Computed effective hole mass, density and formation energy for crystals that contain indium

We computed the effective hole mass, density and formation energy of 11 crystals that contain indium at the PBE level in VASP 6.6.1, and the table gathers the values. The mean atomic mass is not produced by the calculations but is fixed by the formula.

```
crystal       structure  hole mass (mₑ)  mean atomic mass (u)  density (g/cm³)  formation energy (eV/atom)
AlIn5P6              Cm           0.159                 65.58             4.29                       -0.29
AlGaIn2N4         I-42m           0.228                 47.80             5.90                       -0.36
YSc6InN8           Cmmm           0.396                 36.59             5.00                       -1.57
Sc4InN5            R-3m           0.397                 36.47             5.12                       -1.45
Sc4In3N7           R-3m           0.426                 44.45             6.06                       -0.94
Y2Sc3AlIn2N8       Pmm2           0.466                 42.58             5.70                       -1.12
Y3Al2InN6          P3m1           0.481                 43.30             4.67                       -1.03
YSc2In2N5            Cm           0.512                 47.85             6.21                       -0.95
Sc4InB2N7            Cm           0.617                 29.59             4.15                       -0.96
Y2Sc4InN7           R3m           0.649                 40.75             5.35                       -1.50
MgIn4CdS8         F-43m           1.167                 60.89             4.31                       -0.70
```

The density ranges from 4.15 g/cm³ for Sc4InB2N7 to 6.21 g/cm³ for YSc2In2N5. The density and the mean atomic mass do not appear to be related in any systematic way here.

The calculations do not establish that every crystal in this set can be made. Some exist only on paper.